For 11 films that contain silicon we calculated the work function and density of states near the Fermi level with rSCAN, using GPAW. The results are collected in the table below. The crystal structures used in these calculations had previously been relaxed with PBE.

```
crystal	crystal structure	film	work function (eV)	DOS within 0.2 eV of the Fermi level (states/eV per atom)
Li2ZnSi3(11-20)	P3m1	8.1 Å	4.225	0.24
NbWSi4(100)	C2/m	12.1 Å	4.404	0.49
TiTaSi4(010)	P2_1/m	7.2 Å	4.479	0.38
Si4SnC(11-20)	–	7 Å, Sn at the surface	4.514	0.18
W2Si2GeSn(110)	–	9 Å, Sn at the surface	4.562	0.66
WMo3Si8(010)	Immm	7.9 Å	4.606	0.38
CoCuSi2(100)	Pmn2_1	10.2 Å	4.715	0.43
Pt2SiGe(010)	P2_1/m	5.5 Å	4.908	0.45
NiSi(110)	Pmmn	8.9 Å	4.915	0.24
WMoSi4(110)	Cmme	5.9 Å	4.982	0.41
Si5C(11-20)	–	7 Å, Si at the surface	5.056	0.16
```

Within this set, the density of states near the Fermi level does not vary with the work function in any systematic way. Although their work functions are nearly equal, at 4.908 eV for Pt2SiGe(010) and 4.915 eV for NiSi(110), the two crystals differ markedly in density of states near the Fermi level: 0.45 states/eV per atom against 0.24 states/eV per atom. Si5C(11-20) shows the largest work function (5.056 eV) and Li2ZnSi3(11-20) the smallest (4.225 eV).